### Crystals that contain chlorine: elastic constant C44, elastic constant C11 and elastic constant C12

This table holds elastic constant C44, elastic constant C11 and elastic constant C12 for 14 crystals that contain chlorine. The values come from PBE+D3(BJ) calculations in SIESTA 5.4.2.

```
crystal              C44 (GPa)  C11 (GPa)  C12 (GPa)
Ba2NaClO6 (Fm-3m)           62        167       60.3
KPb2PCl2 (P-6m2)            20         47       27.4
Mg2BiCl (R3m)               16         63       37.1
LiAgCl2 (R-3m)              16         57       26.9
RbLaCl4 (R-3m)              13         42       24.4
KSr2AsCl2 (P-6m2)           12         51       25.1
Mg2AsCl (R3m)               12         65       38.7
Mg2PCl (R3m)                10         73       44.3
Mg2AsCl (P3m1)              10         90       36.7
Rb3BrCl2 (P-6m2)            10         21       13.8
Cs3BrCl2 (P-6m2)             9         17       12.1
KCl (rock salt)              6         52        6.1
Cs2CdCl2F2 (I4/mmm)          5         46        5.9
Cs2CdCl4 (I4/mmm)            4         44        8.9
```

Ba2NaClO6 has the highest elastic constant C44 in the table (62 GPa), and Cs2CdCl4 has the lowest (4 GPa). Where the elastic constant C44 is higher, the elastic constant C12 is mostly higher as well. Compare LiAgCl2 and Mg2PCl: the elastic constant C44 is 16 GPa against 10 GPa, the elastic constant C12 26.9 GPa against 44.3 GPa, so LiAgCl2 combines a higher elastic constant C44 with an elastic constant C12 that is lower. The tendency also fails for RbLaCl4 and Mg2AsCl (P3m1). Although the elastic constant C44 of RbLaCl4 is higher (13 GPa against 10 GPa), its elastic constant C12 is lower (24.4 GPa against 36.7 GPa for Mg2AsCl (P3m1)).